## Table of maximum atomic spin moment, surface energy and density of states near the Fermi level, films that contain silicon

Calculated values (PBE, VASP 6.6.1) of the maximum atomic spin moment, surface energy and density of states near the Fermi level are tabulated for 12 films that contain silicon.

```
crystal        crystal structure   film  max. spin moment of an atom (μB)  surface energy (J/m²)  DOS within 0.2 eV of the Fermi level (states/eV per atom)
CrFeCoSi(110)              F-43m  4.0 Å                               2.4                  2.265                                                        1.1
Fe3Si(111)            Cu3Au type  4.1 Å                               2.3                  1.904                                                        1.1
CoMoSi(110)         half-Heusler  5.9 Å                               0.0                  1.994                                                        0.6
CrMoSiGe(001)               P2_1  9.7 Å                               1.8                  2.216                                                        0.7
FeRu2Si(110)             Heusler  4.2 Å                               2.9                  2.225                                                        1.3
CrCo2Si(110)             Heusler  4.0 Å                               2.6                  2.143                                                        1.2
CePtSi2(001)                Cmcm  6.4 Å                               0.7                  1.280                                                        1.9
LaMnSi2(001)                Cmcm  8.1 Å                               2.9                  1.349                                                        0.6
Co2Si(010)                  Pnma  5.6 Å                               1.2                  2.316                                                        1.0
Nb2MnSi6(001)               C222  6.5 Å                               0.0                  1.950                                                        0.7
FeCo2Si(110)             Heusler  6.0 Å                               2.9                  1.953                                                        0.8
Mn2RuSi(110)               F-43m  4.1 Å                               3.9                  2.303                                                        0.7
```

The surface energy does not follow the maximum atomic spin moment in any clear way here.